We begin with a table of 7 crystals that contain palladium and their formation energy, density of states near the Fermi level and volume per atom. The values come from calculations with PBE, carried out in VASP 6.6.1.

```
crystal            formation energy (eV/atom)  DOS within 0.2 eV of the Fermi level (states/eV per atom)  volume per atom (Å³)
CoPdB2 (I-4m2)                          -0.15                                                       0.30                 9.178
Cu5Pd (C2/m)                            -0.05                                                       0.30                12.643
TiZn2Pd (Heusler)                       -0.36                                                       0.54                14.784
Ti3PdSi2Ge2 (Pm)                        -0.37                                                       0.70                16.220
Ga2Pd (I4/mcm)                          -0.41                                                       0.40                16.950
NaPdSi2 (Cmcm)                          -0.22                                                       0.46                18.475
BaPd2Bi2 (P4/mmm)                       -0.50                                                       0.51                28.290
```

There is a tendency in the table for the formation energy to be lower where the volume per atom is larger. An exception is NaPdSi2. Its volume per atom (18.475 Å³) is larger than that of Ti3PdSi2Ge2 (16.220 Å³), while its formation energy (-0.22 eV/atom) is higher than that of Ti3PdSi2Ge2 (-0.37 eV/atom).